### Computed values of band gaps in crystals of space group Cm

The workflow computed band gaps for 6 crystals of space group Cm. It used SCAN as the method and VASP as the program. The results are collected in the following table. The crystal structures were relaxed beforehand with PBE. Mean atomic masses are taken from the chemical formulas. They are not outputs of the calculations.

```
crystal  mean atomic mass (u)  band gap (eV)
Ga4AsP3                    56            1.4
TaNbSe5                    96            0.6
In4AsP3                    78            0.4
Al4AsP3                    34            1.8
Ti4SN4O                    30            2.0
Al3BN4                     18            4.3
```

As a rule, the mean atomic mass is lower in crystals whose band gap is larger. The tendency does not hold for every pair. For TaNbSe5, the band gap is larger than for In4AsP3 (0.6 eV and 0.4 eV), but the mean atomic mass is higher (96 u and 78 u).